## Crystals of space group P3m1: density, elastic constant C12 and volume per atom

The calculations cover 10 crystals of space group P3m1. They were run with MACE-MPA-0 in MACE. The table collects the resulting density, elastic constant C12 and volume per atom. Note the difference in origin: the mean atomic mass is set by the formula, while the other values are calculated.

```
crystal     mean atomic mass (u)  density (g/cm³)  C12 (GPa)  volume per atom (Å³)
ZrHf2Nb3N6                 67.58            9.829     198.57                11.417
NiRu2SiGe2                 72.36            9.098     207.33                13.207
Mn3Co5                     57.43            8.907     153.72                10.708
YZr2Hf                    112.46            7.499      66.52                24.902
GeSnPbC                   102.64            7.445      54.35                22.891
Zn3HgO4                    57.59            6.973      85.65                13.715
ZnHg3Se2S2                111.15            6.811      36.44                27.101
Cd8TeSe3S4                 87.00            4.989      36.78                28.961
LiSbSe2                    71.66            4.031      39.74                29.518
MgCd3S4                    61.22            3.987      46.25                25.499
```

The highest elastic constant C12 in the table is that of NiRu2SiGe2. The lowest is that of ZnHg3Se2S2. A larger volume per atom usually means a lower elastic constant C12 in this table. The link is a tendency, not an exact one. NiRu2SiGe2 and Mn3Co5 do not fit the tendency. NiRu2SiGe2 has a larger volume per atom (13.207 Å³, against 10.708 Å³ for Mn3Co5). Its elastic constant C12 is higher all the same (207.33 GPa, against 153.72 GPa). LiSbSe2 and ZnHg3Se2S2 give another counterexample. Here LiSbSe2 has a larger volume per atom than ZnHg3Se2S2, at 29.518 Å³ versus 27.101 Å³. But the elastic constant C12 of LiSbSe2 is higher, at 39.74 GPa versus 36.44 GPa. Among the crystals that contain selenium, 3 in all, the mean elastic constant C12 is 37.65 GPa. Among the remaining ones it is 116.06 GPa.